Crystals of three elements compared by mean nearest-neighbour distance, minimum optical phonon frequency, maximum zone-centre phonon frequency without LO shift and minimum direct gap

For 7 crystals of three elements, the mean nearest-neighbour distance, minimum optical phonon frequency, maximum zone-centre phonon frequency without LO shift and minimum direct gap listed here come from calculations with RPBE, carried out in SIESTA.

| crystal | structure | mean nearest-neighbour distance (Å) | min. optical phonon at Γ (cm⁻¹) | max. phonon at Γ, no LO shift (cm⁻¹) | minimum direct gap (eV) |
|---|---|---|---|---|---|
| AlBN2 | P3m1 | 1.6572 | 306.84 | 1008.14 | 5.03 |
| Sc3AlO6 | R3 | 2.0032 | 198.64 | 635.90 | 4.39 |
| SiGeO4 | F-43m | 1.6529 | -148.51 | 1089.48 | 3.57 |
| HfSi3O8 | Cmmm | 1.8366 | 70.14 | 880.35 | 3.24 |
| ScInO3 | R32 | 2.1384 | 139.00 | 574.46 | 2.80 |
| AlInP2 | P-4m2 | 2.4645 | 105.47 | 397.46 | 1.57 |
| TaIrO4 | P2_1/c | 2.0001 | -120.17 | 769.39 | 0.40 |

In this table, the order of the crystals by mean nearest-neighbour distance is precisely the opposite of their order by maximum zone-centre phonon frequency without LO shift.

The table lists phonon frequencies, and where one of them is negative, it represents an imaginary frequency. That is a sign that this form of the structure is not stable.